Calculated densities of states near the Fermi level for crystals that contain copper

Here you find calculated densities of states near the Fermi level for 12 crystals that contain copper. The method is r2SCAN+rVV10, and the program is VASP. We did not relax the structures with the same method. The relaxation was done before, with PBEsol. No calculation is needed for the mean atomic mass. The formula gives it.

```json
[
  {"crystal": "CuPd2Sn", "structure": "Pmm2", "mean atomic mass (u)": 99, "DOS within 0.2 eV of the Fermi level (states/eV per atom)": 0.38},
  {"crystal": "GaCu2Ag", "structure": "F-43m", "mean atomic mass (u)": 76, "DOS within 0.2 eV of the Fermi level (states/eV per atom)": 0.26},
  {"crystal": "LaCuSb2", "structure": "P4/nmm", "mean atomic mass (u)": 111, "DOS within 0.2 eV of the Fermi level (states/eV per atom)": 0.29},
  {"crystal": "Ga2CuIr", "structure": "Heusler", "mean atomic mass (u)": 99, "DOS within 0.2 eV of the Fermi level (states/eV per atom)": 0.38},
  {"crystal": "Al4Ni3Cu", "structure": "P4/mmm", "mean atomic mass (u)": 43, "DOS within 0.2 eV of the Fermi level (states/eV per atom)": 0.29},
  {"crystal": "InCuO", "structure": "Cmme", "mean atomic mass (u)": 65, "DOS within 0.2 eV of the Fermi level (states/eV per atom)": 0.11},
  {"crystal": "AlNiCuMo", "structure": "P4mm", "mean atomic mass (u)": 61, "DOS within 0.2 eV of the Fermi level (states/eV per atom)": 0.49},
  {"crystal": "CuAgHg", "structure": "Imma", "mean atomic mass (u)": 124, "DOS within 0.2 eV of the Fermi level (states/eV per atom)": 0.29},
  {"crystal": "ZnCuO2", "structure": "P3m1", "mean atomic mass (u)": 40, "DOS within 0.2 eV of the Fermi level (states/eV per atom)": 0.63},
  {"crystal": "AlCuRe2", "structure": "Pmmm", "mean atomic mass (u)": 116, "DOS within 0.2 eV of the Fermi level (states/eV per atom)": 0.82},
  {"crystal": "InCuAg", "structure": "P3m1", "mean atomic mass (u)": 95, "DOS within 0.2 eV of the Fermi level (states/eV per atom)": 0.30},
  {"crystal": "NiCu5AgPt", "structure": "Pmm2", "mean atomic mass (u)": 85, "DOS within 0.2 eV of the Fermi level (states/eV per atom)": 0.44}
]
```

InCuO has the lowest density of states near the Fermi level of all entries. AlCuRe2 has the highest density of states near the Fermi level. In this table, density of states near the Fermi level and mean atomic mass show no clear relation. Take the 3 crystals that contain aluminium. On average, their density of states near the Fermi level is 0.53 states/eV per atom. The other crystals average 0.34 states/eV per atom.